## Films with (10-11) faces: surface energy and mean nearest-neighbour distance

For 14 films with (10-11) faces, the surface energy and mean nearest-neighbour distance were calculated with MACE-MPA-0 in MACE 0.3.16. The values are given below.

| crystal | crystal structure | film | surface energy (J/m²) | mean nearest-neighbour distance (Å) |
|---|---|---|---|---|
| GeO2(10-11) | P3_121 | 6.9 Å | 1.106 | 1.728 |
| AlGaO3(10-11) | R-3 | 8.1 Å | 1.584 | 1.817 |
| Ga2O3(10-11) | R-3c | 6.2 Å | 0.638 | 1.893 |
| Ti3O2(10-11) | R-3c | 4.2 Å | 1.606 | 1.970 |
| NaNbO3(10-11) | R-3 | 8.9 Å | 0.611 | 1.977 |
| ZnSnO3(10-11) | R-3 | 8.9 Å | 1.523 | 2.010 |
| SrSb2O6(10-11) | P-31m | 14.0 Å | 0.882 | 2.053 |
| Ni4Pd(10-11) | R-3m | 8.9 Å | 2.234 | 2.437 |
| NiPd(10-11) | R-3m | 9.3 Å | 1.605 | 2.497 |
| In2S3(10-11) | R-3c | 8.2 Å | -0.001 | 2.499 |
| Al3Cu2(10-11) | R-3m | 9.8 Å | 0.963 | 2.526 |
| Al4Ag(10-11) | R-3m | 7.5 Å | 0.833 | 2.654 |
| Pt4Os(10-11) | R-3m | 7.1 Å | 1.983 | 2.671 |
| GeBi2Te2S2(10-11) | R-3m | 3.5 Å | 0.200 | 2.702 |

No clear relation between the surface energy and the mean nearest-neighbour distance is seen in this table. For Ti3O2(10-11) and NiPd(10-11), the surface energies nearly coincide at 1.606 J/m² and 1.605 J/m², whereas the mean nearest-neighbour distance is 1.970 Å for Ti3O2(10-11) and 2.497 Å for NiPd(10-11). Of all entries, the surface energy is highest for Ni4Pd(10-11), at 2.234 J/m², and lowest for In2S3(10-11), at -0.001 J/m².